The values in the following table are c-axis product of resistivity and mean free path, phonon-limited resistivity at 300 K and Fermi velocity for 19 crystals that contain molybdenum, all computed with PBEsol in the unnamed code.

| crystal | structure | c-axis product of resistivity and mean free path (×10⁻¹⁶ Ω m²) | resistivity from phonons at 300 K (μΩ cm) | mean Fermi velocity (×10⁵ m/s) |
|---|---|---|---|---|
| PtWMo2 | P4/mmm | 5.27 | 12.78 | 6.1 |
| VMo2 | I4/mmm | 7.35 | 4.77 | 6.9 |
| TiMo2 | I4/mmm | 14.39 | 8.40 | 5.0 |
| TaW2Mo | P4mm | 8.43 | 3.96 | 7.5 |
| NbAlMo2 | P4/mmm | 5.32 | 51.38 | 3.6 |
| AlWMoC | P3m1 | 23.82 | 31.76 | 3.5 |
| Co2RuMo | P4/mmm | 6.70 | 12.38 | 3.3 |
| ZrMoC2 | P-6m2 | 16.56 | 28.98 | 4.3 |
| Ta2Mo | I4/mmm | 9.45 | 10.29 | 5.1 |
| TaMoN | P3m1 | 5.95 | 32.78 | 5.6 |
| WMo2 | P-3m1 | 6.50 | 5.37 | 7.6 |
| Ti2GaMo | P4/mmm | 16.16 | 24.37 | 3.7 |
| Ti2NiMo | P4/mmm | 14.36 | 29.38 | 2.9 |
| WMo | P4/nmm | 7.82 | 6.29 | 5.3 |
| TaNbMo2 | P4/mmm | 6.69 | 4.45 | 7.0 |
| TiMoC2 | P-3m1 | 13.20 | 58.91 | 3.1 |
| Rh3Mo | P-6m2 | 11.66 | 15.09 | 3.6 |
| NbMo2 | P-3m1 | 6.45 | 4.24 | 7.6 |
| TaMoCO | P3m1 | 25.43 | 65.31 | 3.8 |

There is a tendency for the Fermi velocity to go down as the phonon-limited resistivity at 300 K goes up, with some exceptions. The tendency does not hold for TaMoN and Co2RuMo. Although TaMoN has the higher phonon-limited resistivity at 300 K, 32.78 μΩ cm compared with 12.38 μΩ cm, its Fermi velocity of 5.6 ×10⁵ m/s is higher than the 3.3 ×10⁵ m/s of Co2RuMo. Comparing TaMoCO with Ti2NiMo gives one more exception. The Fermi velocity of TaMoCO is higher than that of Ti2NiMo (3.8 ×10⁵ m/s and 2.9 ×10⁵ m/s), even though TaMoCO has the higher phonon-limited resistivity at 300 K (65.31 μΩ cm and 29.38 μΩ cm). The mean phonon-limited resistivity at 300 K is 46.24 μΩ cm for the 4 crystals that contain carbon and 15.06 μΩ cm for the rest. TaMoCO has the highest phonon-limited resistivity at 300 K here, at 65.31 μΩ cm, and TaW2Mo the lowest, at 3.96 μΩ cm.